None of the numbers in this table were measured. They are the density of states near the Fermi level and density of 12 crystals that contain gallium, computed with PBEsol in VASP 6.6.1.

| crystal | structure | DOS within 0.2 eV of the Fermi level (states/eV per atom) | density (g/cm³) |
|---|---|---|---|
| Ga2PdPt | P4/mmm | 0.3 | 12.6 |
| Ga2In3Pt3 | Pmm2 | 0.3 | 11.4 |
| Hf3Ga2PC4 | R3m | 0.2 | 9.9 |
| GaBi | CsCl type | 0.6 | 9.5 |
| Mn3GaCo3Si | P4mm | 0.8 | 8.3 |
| Ga2Pd | antifluorite | 0.4 | 8.0 |
| Ga2In2Te3Se | Pmm2 | 0.4 | 6.7 |
| GaIn2Sb2N | I-4m2 | 0.3 | 6.1 |
| AlGaAuP3 | P3m1 | 0.3 | 5.3 |
| Ga3AsPN | P3m1 | 0.1 | 5.1 |
| Ga2Sb3P5 | R3m | 0.3 | 4.4 |
| Na6ZnGa2 | R-3m | 0.4 | 2.4 |

Knowing the density of a crystal here tells us little about its density of states near the Fermi level.